Computed values of minimum direct gap, mean nearest-neighbour distance and ionisation energy for films with (11-20) faces that contain arsenic

Calculations with PBE in GPAW 26.7.0 were carried out for 16 films with (11-20) faces that contain arsenic. The table gives the resulting minimum direct gap, mean nearest-neighbour distance and ionisation energy.

| crystal | crystal structure | film | minimum direct gap (eV) | mean nearest-neighbour distance (Å) | ionisation energy (eV) |
|---|---|---|---|---|---|
| Ga2BAs3(11-20) | P3m1 | 3.9 Å | 1.690 | 2.2198 | 5.43 |
| Al3As2P(11-20) | P3m1 | 9.9 Å | 1.075 | 2.4106 | 5.43 |
| AlInAsP(11-20) | R3m | 8.2 Å | 1.485 | 2.4513 | 5.31 |
| GaCuAsBr(11-20) | R3m | 6.1 Å | 1.080 | 2.4021 | 5.29 |
| InAs(11-20) | wurtzite | 6.5 Å | 1.149 | 2.6561 | 5.21 |
| GaInAs2(11-20) | R3m | 4.2 Å | 1.727 | 2.4948 | 5.20 |
| Al2BAs3(11-20) | P3m1 | 7.7 Å | 0.941 | 2.2595 | 5.17 |
| In3AsP2(11-20) | P3m1 | 8.5 Å | 1.071 | 2.5690 | 5.12 |
| Ga3As2P(11-20) | P3m1 | 7.9 Å | 1.362 | 2.4282 | 5.11 |
| GaIn2SbAs2(11-20) | P3m1 | 4.4 Å | 1.533 | 2.5749 | 5.08 |
| AlInSbAs(11-20) | R3m | 6.5 Å | 0.329 | 2.5973 | 4.93 |
| AlBAs2(11-20) | R3m | 9.3 Å | 0.865 | 2.1667 | 4.92 |
| In2SbAs(11-20) | P3m1 | 9.0 Å | 0.894 | 2.7002 | 4.90 |
| BeSnAs2(11-20) | R3m | 8.0 Å | 0.505 | 2.3553 | 4.90 |
| Ga3SbAs2(11-20) | P3m1 | 6.3 Å | 0.533 | 2.5219 | 4.90 |
| GaIn2Sb2As(11-20) | P3m1 | 9.0 Å | 0.768 | 2.6665 | 4.70 |

A larger minimum direct gap generally goes together with a higher ionisation energy in this table. GaIn2SbAs2(11-20) and Al3As2P(11-20) run against this tendency. GaIn2SbAs2(11-20) has the larger minimum direct gap of the two (1.533 eV against 1.075 eV), yet its ionisation energy is lower (5.08 eV against 5.43 eV).

The same departure is seen for GaInAs2(11-20) relative to AlInAsP(11-20). Although GaInAs2(11-20) has the larger minimum direct gap (1.727 eV against 1.485 eV for AlInAsP(11-20)), its ionisation energy, 5.20 eV, is lower than that of AlInAsP(11-20), which is 5.31 eV. The 5 crystals that contain antimony have a mean minimum direct gap of 0.811 eV, the remaining ones a mean of 1.177 eV. The largest minimum direct gap in the table belongs to GaInAs2(11-20), at 1.727 eV. The smallest belongs to AlInSbAs(11-20), at 0.329 eV.